**Computed ionisation energy, band gap and electron affinity for films with (100) faces**

The table lists 11 films with (100) faces with their ionisation energy, band gap and electron affinity. All values were calculated with HSE06@PBE in GPAW 26.7.0. Relaxation of the structures was done earlier, with PBEsol.

```
crystal          crystal structure                    film  ionisation energy (eV)  band gap (eV)  electron affinity (eV)
K2HgO2(100)                 I4/mmm                   3.9 Å                     4.1           3.24                   0.818
Y2O3(100)                        –  11 Å, O at the surface                     6.4           5.00                   1.391
HfO2(100)                 P4_2/nmc                   5.4 Å                     5.8           4.20                   1.592
Al2B3N5(100)                    C2                   6.3 Å                     6.6           4.70                   1.918
K2PtH4(100)                 I4/mmm                  14.2 Å                     5.9           3.65                   2.233
Si3Ge(100)                  Pmn2_1         3.9 Å, H-capped                     5.4           2.83                   2.608
Zn2HgTe2Se(100)               Imm2                   4.3 Å                     5.8           2.39                   3.443
ZnCd2SeS2(100)                Imm2                   6.1 Å                     6.5           2.79                   3.711
Al4GaP5(100)                  Imm2                   7.7 Å                     6.2           2.11                   4.057
Ga2InN3(100)                Cmc2_1                   5.0 Å                     6.8           2.24                   4.516
Al5As2P3(100)                 Imm2                   5.9 Å                     5.9           0.95                   4.976
```

The largest band gap belongs to Y2O3(100), at 5.00 eV. The smallest belongs to Al5As2P3(100), at 0.95 eV. In general, a larger electron affinity goes with a smaller band gap.

Compare Al2B3N5(100) with K2HgO2(100). The electron affinity is 1.918 eV for Al2B3N5(100) and 0.818 eV for K2HgO2(100). The band gap is 4.70 eV for Al2B3N5(100) and 3.24 eV for K2HgO2(100), so it is larger for the crystal with the larger electron affinity. The 3 crystals that contain oxygen have a mean band gap of 4.15 eV. The others have a mean of 2.71 eV.